**Point defects in crystals that contain gallium: change in volume per atom and distance to the site's neighbours**

The following table gathers the change in volume per atom and distance to the site's neighbours of 9 point defects in crystals that contain gallium. All values come from calculations with MS2, carried out in VASP.

```
crystal,crystal structure,defect,change in volume (%),mean distance to neighbours (Å)
Ga2AsN,R3m,"C-doped, cell of 28 atoms",-0.710,2.04
Ga5InN6,R3,"S-doped, cell of 24 atoms",6.529,2.38
GaAs,wurtzite,25% Fe,-2.205,2.42
AlGaPN,P3m1,25% Pb,7.700,2.44
AlGa3In2N6,P3m1,16.7% Ge,12.700,2.47
LiGaAu,half-Heusler,25% Cu,-1.335,2.56
Ga4As3P,R3m,"Sn-doped, cell of 32 atoms",1.401,2.57
Ga2SbAs,P-4m2,"25% Sn, +2.4% biaxial strain in the (001) plane",-0.040,2.59
Ti5Ga3,P6_3/mcm,16.7% Zn,-0.065,2.77
```

Comparing the change in volume per atom with the distance to the site's neighbours, we find no clear pattern connecting the two for these crystals. The distance to the site's neighbours ranges from 2.04 Å for C-doped Ga2AsN up to 2.77 Å for Ti5Ga3 with 16.7% Zn. If we separate out the 4 crystals that contain nitrogen, their mean distance to the site's neighbours comes to 2.33 Å, compared with 2.58 Å for the others.